For 8 sheets that contain selenium, the table gives the minimum direct gap and ionisation energy. The calculations used PBE+D3 as implemented in CP2K. We took the structures from earlier relaxations with PBE+D3(BJ).

```
crystal,form,minimum direct gap (eV),ionisation energy (eV)
Ga2TeSe,2 layers,1.050,4.9
InSe,4 layers,1.356,5.5
SnSeS,3 layers,0.886,6.1
SnSe2,2 layers,0.935,5.9
Bi2Sb4Te3Se6,single layer,1.103,5.4
AlAuSe2,2 layers,0.567,4.9
GeSn2Se6,3 layers,0.278,5.8
Bi4Te5Se,2 layers,0.576,4.9
```

The 3 crystals that contain tin have a mean ionisation energy of 5.9 eV. The others have a mean of 5.1 eV. The ionisation energy and the minimum direct gap show no clear relation in this table.